**Computed mean nearest-neighbour distance and density for a set of crystals of space group P-6m2 that contain nitrogen**

Values of mean nearest-neighbour distance and density are given for 9 crystals of space group P-6m2 that contain nitrogen. They were obtained from r2SCAN calculations run in VASP 6.6.1. The column of mean atomic mass is obtained directly from the composition.

| crystal | mean nearest-neighbour distance (Å) | density (g/cm³) | mean atomic mass (u) |
|---|---|---|---|
| HfWN2 | 2.20 | 14.874 | 98 |
| Cr5W2N7 | 2.06 | 9.827 | 52 |
| HfAlRu3N3 | 2.16 | 9.727 | 69 |
| Zr3WN4 | 2.22 | 9.250 | 64 |
| Nb2CN | 2.24 | 7.870 | 53 |
| Nb2VN3 | 2.17 | 7.609 | 46 |
| ZrGeN2 | 2.30 | 6.231 | 48 |
| AlInGe4N2 | 2.36 | 5.444 | 58 |
| Ti4AlCoN2 | 2.23 | 5.148 | 38 |

The table shows a broad inverse relation between mean nearest-neighbour distance and density: a larger mean nearest-neighbour distance usually accompanies a lower density. Counter to this, HfWN2 combines a larger mean nearest-neighbour distance than HfAlRu3N3 (2.20 Å against 2.16 Å) with a higher density (14.874 g/cm³ against 9.727 g/cm³). Zr3WN4 (mean nearest-neighbour distance 2.22 Å) and Ti4AlCoN2 (mean nearest-neighbour distance 2.23 Å) are nearly equal in mean nearest-neighbour distance but not in density, which is 9.250 g/cm³ for Zr3WN4 and 5.148 g/cm³ for Ti4AlCoN2. Extremes of mean nearest-neighbour distance: maximum 2.36 Å (AlInGe4N2), minimum 2.06 Å (Cr5W2N7).